The table lists the shear modulus, elastic constant C11 and volume per atom of 12 crystals that contain tungsten, as calculated with PET-OMAD-S in UPET.

```
crystal,shear modulus (GPa),C11 (GPa),volume per atom (Å³)
SrWSe4 (I4_1/a),9,49.98,28.6
Sr2CuWSe6 (Fm-3m),3,69.72,24.0
BaWO4 (I4_1/a),24,93.95,16.5
WPbO4 (I4_1/a),23,106.45,14.8
Ba2ZnWO6 (Fm-3m),58,184.24,13.3
AlWAsC (P3m1),24,200.04,16.1
Ti2WMoSe2S2 (P3m1),102,247.47,15.0
K2W3O9 (P-3m1),127,376.06,12.5
ZrNbWC3 (P3m1),157,473.80,11.2
HfTiWC3 (P3m1),176,505.26,10.7
W3Si (Pm-3n),129,517.52,14.7
NbW2CN2 (P3m1),177,561.80,10.4
```

A tendency can be seen for the elastic constant C11 to be higher in crystals whose shear modulus is higher. This does not hold for every pair. SrWSe4 has a higher shear modulus than Sr2CuWSe6 (9 GPa against 3 GPa), but a lower elastic constant C11 (49.98 GPa against 69.72 GPa).